In this table you will find 10 crystals that contain indium. I computed their net spin moment per atom and band gap on the k-point mesh with r2SCAN, running VASP. The crystal structures had been relaxed beforehand with a different method, PBE+U. Gaps under 0.1 eV are given as zero. The mean atomic mass is taken from the formula, so it is not a calculated result like the rest of the table.

\begin{tabular}{lrrrr}
\hline
crystal & structure & mean atomic mass (u) & net moment per atom (μB) & gap on the k-point mesh (eV) \\
\hline
MnInF4 & I4/mcm & 41.0 & 0.666 & 0.00 \\
Rb2V2In2O7 & P-31m & 47.3 & 0.308 & 0.40 \\
Zn3CrInO6 & R3m & 41.7 & 0.273 & 0.00 \\
ZrInNiF7 & Cmcm & 39.8 & 0.200 & 2.37 \\
Cr2InMo4O17 & P-3m1 & 36.4 & 0.125 & 0.26 \\
BaInCo4O7 & Cmc2\_1 & 46.1 & 0.065 & 0.00 \\
KCrIn2F10 & Pmma & 36.5 & 0.000 & 2.65 \\
NbInCo2O6 & P1 & 42.2 & 0.000 & 1.38 \\
MnAlInO4 & Imma & 37.2 & 0.000 & 1.74 \\
CrInTl2F6 & Fm-3m & 69.0 & 0.000 & 2.38 \\
\hline
\end{tabular}

If I compare two crystals from the table, the one with the larger band gap on the k-point mesh more often than not has the smaller net spin moment per atom. Not every pair fits. For Rb2V2In2O7 and BaInCo4O7 the band gap on the k-point mesh is 0.40 eV and 0.00 eV, the net spin moment per atom 0.308 μB and 0.065 μB, so Rb2V2In2O7 has the larger net spin moment per atom in spite of its larger band gap on the k-point mesh. Likewise, ZrInNiF7 has a larger band gap on the k-point mesh than NbInCo2O6, at 2.37 eV compared with 1.38 eV, while its net spin moment per atom, 0.200 μB, is larger than that of NbInCo2O6, which is 0.000 μB. I should add that calculations of this kind cannot show whether every crystal here can be made. Some exist only on paper.